The table below lists the density of states near the Fermi level and Fermi velocity of 8 crystals of space group R-3m, calculated with PBE in Quantum ESPRESSO 7.5. No calculation is behind the mean atomic mass. It is fixed by the formula.

```
crystal  mean atomic mass (u)  DOS within 0.2 eV of the Fermi level (states/eV per atom)  mean Fermi velocity (×10⁵ m/s)
AuPt                   196.03                                                      0.602                            6.21
W3Mo                   161.87                                                      0.494                            7.55
Cd3Pb                  136.11                                                      0.377                            9.94
PtGe                   133.86                                                      0.465                            3.03
Ag                     107.87                                                      0.280                           13.29
Ca2P                    37.04                                                      0.601                            3.00
LiCu                    35.24                                                      0.339                            8.92
VCoN2                   34.47                                                      0.549                            2.68
```

Density of states near the Fermi level ranges from 0.280 states/eV per atom for Ag up to 0.602 states/eV per atom for AuPt. Where density of states near the Fermi level is higher, Fermi velocity is usually lower. One exception: AuPt has the higher density of states near the Fermi level (0.602 states/eV per atom against 0.549 states/eV per atom for VCoN2), yet its Fermi velocity (6.21 ×10⁵ m/s) is higher than that of VCoN2 (2.68 ×10⁵ m/s).